Results for point defects in crystals that contain sulfur: distance to the site's neighbours and change in volume per atom

Here we collect distance to the site's neighbours and change in volume per atom of 11 point defects in crystals that contain sulfur, each value calculated with LDA using the unnamed plane-wave code.

```
crystal     crystal structure                                                               defect  mean distance to neighbours (Å)  change in volume (%)
Zr2SN2               P6_3/mmc                                            F-doped, cell of 40 atoms                            2.909                  −0.4
Hg6TeSe3S2               P3m1                                           Br-doped, cell of 48 atoms                            2.908                   1.5
MgSnTeS                   R3m                                           As-doped, cell of 52 atoms                            2.725                   0.0
Ti2Se3S                  P3m1                                           Te-doped, cell of 24 atoms                            2.715                   1.8
Cd7Te2S5                  R3m                                           Sb-doped, cell of 42 atoms                            2.685                  −0.3
In4SeS5                    C2                                           Ge-doped, cell of 40 atoms                            2.544                  −0.4
Ru2PS2Br                 P2_1                                           Te-doped, cell of 24 atoms                            2.515                   1.1
InPS4                     I-4                                           Sn-doped, cell of 30 atoms                            2.385                   1.6
Cu2SnS3                    Cc                                                               25% Zn                            2.317                   3.6
TaAu3Te2S2               Cmm2  Mo-doped, −0.8% biaxial strain in the (010) plane, cell of 32 atoms                            2.281                  −0.1
SrCuSO                     Pm                                           As-doped, cell of 32 atoms                            2.278                   0.1
```

For this set, knowing the change in volume per atom tells us little about the distance to the site's neighbours. Among these crystals, F-doped Zr2SN2 shows the largest distance to the site's neighbours (2.909 Å), while As-doped SrCuSO shows the smallest (2.278 Å). For the 3 entries that contain selenium, the mean distance to the site's neighbours comes to 2.722 Å. The other entries give 2.512 Å.